Listed below are 12 point defects in crystals that contain hafnium together with their distance to the site's neighbours and density of states near the Fermi level. The values come from PBE calculations performed in GPAW.

```
crystal     crystal structure                      defect  mean distance to neighbours (Å)  DOS within 0.4 eV of the Fermi level (states/eV per atom)
HfTiW4                  F-43m                      25% Nb                             2.69                                                      0.661
HfGe                    P-3m1                    5.56% As                             2.52                                                      0.660
BaHfAl4                 F-43m  Zr-doped, cell of 24 atoms                             3.35                                                      0.610
HfNbGa4                  Pmmm   W-doped, cell of 36 atoms                             2.95                                                      0.479
ZrHf2Ti3N6               P2/m                     16.7% S                             2.50                                                      0.468
HfTaTe4                     –               25% Sc, sheet                             2.88                                                      0.431
HfTaSe4                     –             12.5% Cl, sheet                             2.69                                                      0.391
Zr2HfTiSi4                 Pm                    12.5% Nb                             2.74                                                      0.357
Hf6C5                    C2/m                      20% Cl                             2.57                                                      0.350
HfTaNbC3                 I4mm                     6.67% B                             2.29                                                      0.323
HfTa2C3                 P-3m1   W-doped, cell of 24 atoms                             2.25                                                      0.304
HfTeS2                      –               25% Bi, sheet                             2.97                                                      0.197
```

The distance to the site's neighbours and the density of states near the Fermi level appear to be unrelated for the crystals considered here. The distances to the site's neighbours range from 2.25 Å for W-doped HfTa2C3 to 3.35 Å for Zr-doped BaHfAl4.